This table lists the density and mean nearest-neighbour distance of 20 crystals that contain nitrogen, calculated with rev-vdW-DF2 in VASP 6.6.1.

```
crystal           density (g/cm³)  mean nearest-neighbour distance (Å)
Bi4IN (P3m1)                 9.41                               2.8982
SnPbNF (Pmm2)                7.87                               2.2748
BaSiN2 (P-6m2)               3.52                               2.2291
Ta2VN3 (R32)                12.41                               2.1693
Pd2NCl (P-6m2)               6.09                               2.1328
ReNCl4 (I4)                  4.22                               2.1031
Ti3N (P6_322)                4.78                               2.0653
Ga4SbN3 (P3m1)               5.94                               2.0597
VCoN2Cl2 (P-6m2)             3.81                               2.0327
IN2O (R-3m)                  4.57                               2.0181
AlGa2N3 (Imm2)               5.14                               1.9159
ZnGeN2 (P-6m2)               5.27                               1.9039
CoN2 (CdI2 type)             5.70                               1.8862
Ga3In2BN6 (P-6)              4.69                               1.7584
BN (NiAs type)               3.80                               1.7571
AlInB2N4 (P3m1)              4.94                               1.7405
ScB2N3 (P3m1)                3.25                               1.6857
AlBN2 (Pmmn)                 2.88                               1.5563
B7SbN8 (Cmm2)                3.48                               1.4981
BN (P-6m2)                   2.33                               1.4495
```

The density ranges from 2.33 g/cm³ for BN (P-6m2) to 12.41 g/cm³ for Ta2VN3. Across the table, the density mostly rises with the mean nearest-neighbour distance, though not in every case. BaSiN2 and CoN2 run against the tendency: with a mean nearest-neighbour distance of 2.2291 Å against 1.8862 Å, BaSiN2 has the larger mean nearest-neighbour distance, whereas its density, 3.52 g/cm³ against 5.70 g/cm³, is lower. A second departure from the tendency appears in the comparison of ReNCl4 with ZnGeN2. Here ReNCl4 has the larger mean nearest-neighbour distance (2.1031 Å versus 1.9039 Å), whereas its density, 4.22 g/cm³, is lower than the 5.27 g/cm³ computed for ZnGeN2. The mean density is 3.62 g/cm³ for the 7 crystals that contain boron and 6.06 g/cm³ for the rest of the table. Ta2VN3 and Pd2NCl differ little in the mean nearest-neighbour distance, at 2.1693 Å and 2.1328 Å, but their density, 12.41 g/cm³ and 6.09 g/cm³, is distinctly different.